### Fermi velocity and maximum atomic spin moment across a set of crystals that contain cobalt

The table gives calculated values of the Fermi velocity and maximum atomic spin moment for 8 crystals that contain cobalt. The calculations were done in VASP 6.6.1 with revTPSS. Before these calculations, the crystal structures were relaxed with PBEsol, which is another method.

```json
[
  {"crystal": "VCo2 (CdI2 type)", "mean Fermi velocity (×10⁵ m/s)": 2.5, "max. spin moment of an atom (μB)": 1.04},
  {"crystal": "HfCoSi (half-Heusler)", "mean Fermi velocity (×10⁵ m/s)": 1.9, "max. spin moment of an atom (μB)": 0.56},
  {"crystal": "CoNiPd (P3m1)", "mean Fermi velocity (×10⁵ m/s)": 3.2, "max. spin moment of an atom (μB)": 1.86},
  {"crystal": "FeCoNi (I4mm)", "mean Fermi velocity (×10⁵ m/s)": 2.2, "max. spin moment of an atom (μB)": 2.71},
  {"crystal": "Co2RhRu (P3m1)", "mean Fermi velocity (×10⁵ m/s)": 3.6, "max. spin moment of an atom (μB)": 1.73},
  {"crystal": "FeCo2Ni (P4/mmm)", "mean Fermi velocity (×10⁵ m/s)": 3.4, "max. spin moment of an atom (μB)": 2.65},
  {"crystal": "Co2NiPt (P3m1)", "mean Fermi velocity (×10⁵ m/s)": 3.8, "max. spin moment of an atom (μB)": 1.80},
  {"crystal": "MnCoNiGe (F-43m)", "mean Fermi velocity (×10⁵ m/s)": 3.0, "max. spin moment of an atom (μB)": 3.30}
]
```

- The maximum atomic spin moment ranges from 0.56 μB for HfCoSi up to 3.30 μB for MnCoNiGe.
- In this table, there is no clear relation between the Fermi velocity and the maximum atomic spin moment.
- Taking only the 5 crystals that contain nickel, the mean maximum atomic spin moment comes out as 2.46 μB, compared with 1.11 μB for the remaining ones.